Here are the calculated band gaps for 8 crystals that contain lead, obtained with PBE in CP2K 2026.2. Before these calculations, the structures were relaxed with PBE+D3(BJ), a different method. The mean atomic mass in the table is not a calculated result. It follows from the formula.

| crystal | mean atomic mass (u) | band gap (eV) |
|---|---|---|
| ZrGePb2O6 (Pmm2) | 67.4 | 2.0 |
| ZrPbI2O2 (P4mm) | 97.4 | 1.0 |
| HfPbN2 (P3m1) | 103.4 | 1.0 |
| ZrPbN2 (P3m1) | 81.6 | 0.8 |
| TiPbN2 (P3m1) | 70.8 | 0.3 |
| Ta2PbS6 (C2/m) | 84.6 | 0.0 |
| ZrPbSe4 (P-3m1) | 102.4 | 0.0 |
| ZnPbO3 (C2/m) | 64.1 | 0.0 |

I see no clear link between the mean atomic mass and the band gap here. With one element replaced by the next down its group, the band gap rises throughout: TiPbN2 0.3 eV, ZrPbN2 0.8 eV, HfPbN2 1.0 eV.